Gap between filled and empty levels and maximum atomic spin moment across a set of point defects in crystals that contain oxygen

Here we look at 15 point defects in crystals that contain oxygen. For each one, the table gives the gap between filled and empty levels and maximum atomic spin moment, calculated with PBEsol using VASP.

```
crystal,crystal structure,defect,gap between filled and empty levels (eV),max. spin moment of an atom (μB)
MnCr2O4,I4_1md,"P-doped, cell of 28 atoms",0.03,4.2
ScFeO3,R32,"Sc vacancy, cell of 39 atoms",0.41,3.7
Ba2TiMnO6,Fm-3m,"Ba vacancy, cell of 29 atoms",0.00,2.2
Ba3Mn2O8,R-3m,"W-doped, cell of 26 atoms",0.00,2.0
SiO2,P4_12_12,"Si vacancy, cell of 23 atoms",0.91,0.8
Na2Cu2TeO6,C2/m,"Ta-doped, cell of 44 atoms",0.16,0.5
HfTi3O8,Cm,12.5% N,0.25,0.5
SrTiO3,I4/mcm,16.7% N,0.00,0.5
HfTiO4,C2/m,"H interstitial, cell of 37 atoms",0.17,0.5
Ta2O5,C2/c,5% N,0.04,0.5
Mg3B2O6,Pnnm,12.5% Hg,0.52,0.4
TiSiGe2N4O2,P1,12.5% C,0.85,0.4
NaAuO2,Cmcm,"Au vacancy, cell of 31 atoms",0.00,0.3
GeSn3O8,P2,"Ga-doped, cell of 24 atoms",0.00,0.1
Al3InO6,R3,"Zn-doped, cell of 40 atoms",0.00,0.1
```

The gap between filled and empty levels and the maximum atomic spin moment show no clear connection in these results.